Calculations with PBE in VASP gave the volume per atom and density shown here. The set covers 14 crystals of space group Amm2. The mean atomic mass was not computed in these runs. It is set by the composition.

| crystal | mean atomic mass (u) | volume per atom (Å³) | density (g/cm³) |
|---|---|---|---|
| Ti3Ta5 | 131.0 | 17.9 | 12.1 |
| Ta2PbO3 | 102.8 | 15.4 | 11.1 |
| Ag9Ru7 | 104.9 | 15.9 | 10.9 |
| Ta2NbO4 | 74.1 | 16.0 | 7.7 |
| SmNiC2 | 58.3 | 13.2 | 7.3 |
| Al3WB2 | 47.7 | 11.8 | 6.7 |
| Zr2TiB2 | 50.4 | 14.8 | 5.7 |
| NbFe2N3 | 41.1 | 13.4 | 5.1 |
| PbTeS4 | 77.2 | 26.3 | 4.9 |
| LaTiH3 | 38.0 | 13.2 | 4.8 |
| ZrB4C | 24.4 | 8.8 | 4.6 |
| CsSrMg6 | 45.8 | 33.3 | 2.3 |
| Be2H3O | 6.2 | 7.7 | 1.3 |
| NaH4 | 5.4 | 9.2 | 1.0 |

In most cases, where the volume per atom is larger, the mean atomic mass is higher. The trend fails for CsSrMg6 against Ta2PbO3. Volume per atom: 33.3 Å³ and 15.4 Å³. Mean atomic mass: 45.8 u and 102.8 u. The mean atomic mass of CsSrMg6 is lower despite the larger volume per atom. The volume per atom is largest for CsSrMg6 and smallest for Be2H3O. The two values are 33.3 Å³ and 7.7 Å³. The 3 crystals that contain hydrogen have a mean volume per atom of 10.0 Å³. The rest average 17.0 Å³.